## Distance to the site's neighbours, maximum atomic spin moment and maximum gap near the Fermi level calculated for point defects in crystals that contain fluorine

Using GPAW, the distance to the site's neighbours, maximum atomic spin moment and maximum gap near the Fermi level of the 8 point defects in crystals that contain fluorine collected in this table were computed with r2SCAN.

```
crystal   crystal structure                      defect  mean distance to neighbours (Å)  max. spin moment of an atom (μB)  max. gap near the Fermi level (eV)
NaBiF4                 R-3m  Cd-doped, cell of 24 atoms                           2.3775                             0.070                                5.10
GaInF6                  R-3  Cd-doped, cell of 32 atoms                           2.1465                             0.175                                4.84
NaHF2                  R-3m  Pb-doped, cell of 32 atoms                           2.6191                             0.209                                4.74
SrBrF                P4/nmm  Te-doped, cell of 24 atoms                           3.5307                             0.335                                4.17
AlF3                   R-3c  Si-doped, cell of 32 atoms                           1.8862                             0.444                                6.29
Cs2NaYF6              Fm-3m                     8.33% S                           2.6889                             0.463                                4.06
CaF2               fluorite  Te-doped, cell of 24 atoms                           2.5395                             0.846                                2.91
YF3               ReO3 type  Mn-doped, cell of 32 atoms                           2.0051                             3.773                                2.76
```

Crystals with a larger maximum atomic spin moment tend to have a smaller maximum gap near the Fermi level. This does not hold for Si-doped AlF3 compared with Cd-doped GaInF6. With a larger maximum atomic spin moment, 0.444 μB versus 0.175 μB, Si-doped AlF3 nonetheless has a larger maximum gap near the Fermi level, 6.29 eV versus 4.84 eV. Of all entries, Mn-doped YF3 has the smallest maximum gap near the Fermi level at 2.76 eV, whereas Si-doped AlF3 reaches 6.29 eV, the largest maximum gap near the Fermi level listed.